# Maximum zone-centre phonon frequency without LO shift, longitudinal speed of sound, density of states near the Fermi level and Fermi velocity for a set of crystals of two elements

The table lists the maximum zone-centre phonon frequency without LO shift, longitudinal speed of sound, density of states near the Fermi level and Fermi velocity of 12 crystals of two elements, calculated with PBE in Quantum ESPRESSO.

| crystal | structure | max. phonon at Γ, no LO shift (cm⁻¹) | longitudinal speed of sound (km/s) | DOS within 0.2 eV of the Fermi level (states/eV per atom) | mean Fermi velocity (×10⁵ m/s) |
|---|---|---|---|---|---|
| InAs | rock salt | 108 | 3.80 | 0.6 | 8.096 |
| ScBi | rock salt | 184 | 3.62 | 0.2 | 6.088 |
| AgMo3 | Cu3Au type | 226 | 5.72 | 0.6 | 6.135 |
| LiPb | CsCl type | 242 | 2.51 | 0.4 | 13.688 |
| AgMo3 | P4/mmm | 249 | 5.07 | 1.0 | 3.247 |
| CoAg | P4/nmm | 258 | 4.37 | 0.8 | 3.736 |
| YS | rock salt | 282 | 5.67 | 0.5 | 8.557 |
| LiGa2 | fluorite | 395 | 3.10 | 0.4 | 11.606 |
| WN | WC type | 463 | 6.13 | 0.5 | 6.972 |
| ZrN | rock salt | 476 | 7.88 | 0.3 | 10.072 |
| HfN | rock salt | 486 | 5.91 | 0.3 | 10.559 |
| TiC | rock salt | 514 | 10.03 | 0.1 | 5.697 |

TiC has the highest longitudinal speed of sound in the table (10.03 km/s), and LiPb has the lowest longitudinal speed of sound (2.51 km/s). Crystals with a higher longitudinal speed of sound tend to have a higher maximum zone-centre phonon frequency without LO shift. AgMo3 (Cu3Au type) deviates from this trend: its longitudinal speed of sound (5.72 km/s) exceeds that of LiGa2 (3.10 km/s), yet its maximum zone-centre phonon frequency without LO shift (226 cm⁻¹) is lower than that of LiGa2 (395 cm⁻¹).